### Maximum gap near the Fermi level and defect formation energy of arsenic vacancies

This table holds maximum gap near the Fermi level and defect formation energy of 8 arsenic vacancies. Each value is a PBE result from VASP.

| crystal | crystal structure | defect | max. gap near the Fermi level (eV) | defect formation energy (eV) |
|---|---|---|---|---|
| Al3As2P | Imm2 | As vacancy, cell of 29 atoms | 0.77 | 4.02 |
| GaAlAs2 | R3m | As vacancy (next to 3 Al and 1 Ga), cell of 27 atoms | 0.65 | 3.92 |
| KMgAs | P4/nmm | As vacancy, cell of 23 atoms | 0.68 | 3.61 |
| Al3In2As5 | C2 | As vacancy (site 3 of 3), cell of 39 atoms | 0.74 | 3.52 |
| AlGa4As5 | Cm | As vacancy (site 2 of 5), cell of 29 atoms | 0.47 | 3.41 |
| Al5GaInAs7 | Cm | As vacancy (site 3 of 7), cell of 27 atoms | 0.47 | 2.83 |
| Al2In3As5 | Cm | As vacancy (site 1 of 5), cell of 29 atoms | 0.40 | 2.67 |
| In4As3P | I-42m | As vacancy (site 2 of 2), cell of 31 atoms | 0.23 | 2.31 |

Mostly, the maximum gap near the Fermi level is larger in crystals whose defect formation energy is higher. The As vacancy in GaAlAs2 and the As vacancy in Al3In2As5 go against this. The As vacancy in GaAlAs2 has the higher defect formation energy (3.92 eV against 3.52 eV), yet its maximum gap near the Fermi level is smaller: 0.65 eV against 0.74 eV. 0.77 eV for the As vacancy in Al3As2P is the largest maximum gap near the Fermi level listed. The smallest is 0.23 eV, for the As vacancy in In4As3P.